For 12 crystals that contain tantalum I computed Poisson's ratio, shear modulus and bulk modulus at the PET-MAD-S 1.6 level in UPET 0.3.1. The table gives the values.

| crystal | Poisson's ratio | shear modulus (GPa) | bulk modulus (GPa) |
|---|---|---|---|
| Ta3Al2C5 (C2/m) | 0.21 | 196 | 276.62 |
| TaWCN (Cm) | 0.23 | 190 | 284.07 |
| TiTaNbC3 (I4mm) | 0.21 | 172 | 244.12 |
| TaNbW2Si6Ge2 (Pm) | 0.16 | 147 | 168.66 |
| Ta6C2N (P312) | 0.28 | 131 | 259.46 |
| Ta2Nb2MoC5 (R-3m) | 0.29 | 129 | 260.79 |
| TiTa2N3 (I4/mmm) | 0.31 | 113 | 265.96 |
| TaP (I4_1md) | 0.26 | 98 | 169.52 |
| TaMo3C4 (Pm-3m) | 0.36 | 92 | 297.61 |
| TaNbN2 (P4/mmm) | 0.37 | 74 | 268.77 |
| TiTa2Nb2Ru5 (P4/mmm) | 0.37 | 51 | 180.12 |
| TiTaMo2 (Heusler) | 0.37 | 47 | 173.17 |

The highest bulk modulus in the table belongs to TaMo3C4 (297.61 GPa), the lowest to TaNbW2Si6Ge2 (168.66 GPa). The shear modulus and the bulk modulus do not appear to be related in any clear way here. Among the entries, 6 crystals contain carbon. Their mean bulk modulus comes to 270.44 GPa, while the remaining crystals give 204.37 GPa.